Crystals that contain niobium: calculated density of states near the Fermi level and Fermi velocity

Calculated values of the density of states near the Fermi level and Fermi velocity are reported for 6 crystals that contain niobium. SIESTA was used throughout, with vdW-DF-cx as the method. The crystal structures had been relaxed beforehand with PBE. The mean atomic mass is included for reference and is derived from the chemical formula rather than from the calculations.

```
crystal          DOS within 0.2 eV of the Fermi level (states/eV per atom)  mean atomic mass (u)  mean Fermi velocity (×10⁵ m/s)
TaNbC2 (R-3m)                                                          0.3                    74                            7.47
HfNbCN (R3m)                                                           0.3                    74                            6.61
TaNbB2 (R-3m)                                                          0.2                    74                            6.00
NbN (NiAs type)                                                        0.2                    53                            4.53
ScNbVMo (Pm)                                                           1.3                    71                            2.84
NbVAsP (Imm2)                                                          0.3                    62                            2.54
```

In most cases, the Fermi velocity is higher where the mean atomic mass is higher. A deviation is observed for ScNbVMo compared with NbN. Its mean atomic mass is higher (71 u against 53 u), but its Fermi velocity (2.84 ×10⁵ m/s) is lower than that of NbN (4.53 ×10⁵ m/s). The lowest Fermi velocity is obtained for NbVAsP, with 2.54 ×10⁵ m/s, and the highest for TaNbC2, with 7.47 ×10⁵ m/s.

The synthesizability of these crystals cannot be inferred from calculations of this kind, and a number of them exist only on paper.